## Table of work function, surface energy and mean nearest-neighbour distance for films that contain silicon

The table below lists the work function, surface energy and mean nearest-neighbour distance of 11 films that contain silicon. All values were calculated with PBEsol in the unnamed plane-wave code.

| crystal | crystal structure | film | work function (eV) | surface energy (J/m²) | mean nearest-neighbour distance (Å) |
|---|---|---|---|---|---|
| BaSi(100) | Cmcm | 12.3 Å | 2.98 | 0.880 | 2.877 |
| CdSiBi2(110) | I-42d | 9.2 Å | 4.20 | 0.387 | 2.709 |
| BaSi2(001) | P4_332 | 5.0 Å | 3.13 | 0.791 | 2.620 |
| Co2PdSi6(10-10) | P-3m1 | 9.8 Å | 5.00 | 1.863 | 2.284 |
| AgSi4(100) | Fmmm | 9.8 Å | 4.55 | 0.392 | 2.437 |
| Si2GeC(11-20) | P3m1 | 5.1 Å | 5.00 | 0.733 | 1.988 |
| Si3Ge4C(11-20) | R3m | 7.5 Å | 4.72 | 0.775 | 2.221 |
| HfTiSi2(100) | Pmn2_1 | 3.7 Å | 4.21 | 2.185 | 2.510 |
| NiPtSiGe(010) | Pmn2_1 | 10.8 Å | 4.77 | 1.666 | 2.370 |
| W2SiGe(11-20) | P-6m2 | 4.7 Å | 4.59 | 2.179 | 2.467 |
| WMoSi4(100) | C2/m | 3.9 Å | 4.47 | 2.652 | 2.491 |

For these crystals, the surface energy does not follow the mean nearest-neighbour distance in any clear way. Although AgSi4(100) and W2SiGe(11-20) are close in mean nearest-neighbour distance (2.437 Å and 2.467 Å), their surface energy is clearly not the same, at 0.392 J/m² for AgSi4(100) and 2.179 J/m² for W2SiGe(11-20).